Here are 13 point defects in crystals that contain gallium with their change in volume per atom and distance to the site's neighbours. Every value was computed with PBEsol, and the runs were done in Quantum ESPRESSO 7.5.

```
crystal     crystal structure                      defect  change in volume (%)  mean distance to neighbours (Å)
GaIn4As3P2                R3m                      25% Te                   5.2                             2.89
GaTlAsP                   R3m                      25% Pb                   5.8                             2.70
GaIn2SbP2                P3m1                      25% Mg                  −1.6                             2.59
GaP               zinc blende                      25% Ge                   3.6                             2.42
Ga2InAs2P                Imm2                       25% S                   0.9                             2.51
Al2GaN3                  P3m1  As-doped, cell of 24 atoms                   7.4                             2.23
Al5GaN6                  P3m1                     16.7% C                   2.4                             1.99
SrLaGaO4                 I4mm  Zn-doped, cell of 35 atoms                   0.3                             2.03
GaInCu2O4               P-3m1  Hg-doped, cell of 32 atoms                   1.1                             2.28
AlGaAsN                  P3m1                      25% Ge                   1.0                             1.94
GaAl3N4                 Pm-3m   O-doped, cell of 32 atoms                   1.8                             2.12
GaSb              zinc blende  Br-doped, cell of 32 atoms                   1.5                             2.79
Al2Ga3N5                   Cm                       10% O                   1.4                             2.00
```

There is no clear link between the distance to the site's neighbours and the change in volume per atom in these results.